### Table of density of states at the Fermi level, density and mean nearest-neighbour distance for crystals of three elements

Values of density of states at the Fermi level, density and mean nearest-neighbour distance for 14 crystals of three elements follow. They were calculated with PBEsol in VASP.

```
crystal,structure,DOS at the Fermi level (states/eV per atom),density (g/cm³),mean nearest-neighbour distance (Å)
Zn2SbI,P-6m2,0.311,6.447,2.8251
CdAuP3,C2/m,0.211,6.756,2.3244
TaNbSe8,P422,0.253,6.816,2.5617
NiSbO3,P4mm,0.418,6.919,1.9553
TiWSi4,F222,0.326,7.033,2.5032
Cd3Te2Se,P-6m2,0.312,7.181,2.9321
ZrWSi4,F222,0.285,7.297,2.5497
NbWSi4,F222,0.489,7.748,2.5278
HfWSi4,F222,0.282,9.059,2.5414
Hg6As3P,R-3m,0.480,9.407,2.6878
SmAuSn,P6_3mc,4.164,10.752,2.8978
HfMoP,P-62m,0.398,11.057,2.5503
Cd2AgAu,Pmm2,0.253,12.076,2.8775
LuAuSn,P6_3mc,0.145,12.338,2.8079
```

The highest density of states at the Fermi level belongs to SmAuSn, at 4.164 states/eV per atom. The lowest density of states at the Fermi level belongs to LuAuSn, at 0.145 states/eV per atom. Here the density of states at the Fermi level says little about the density.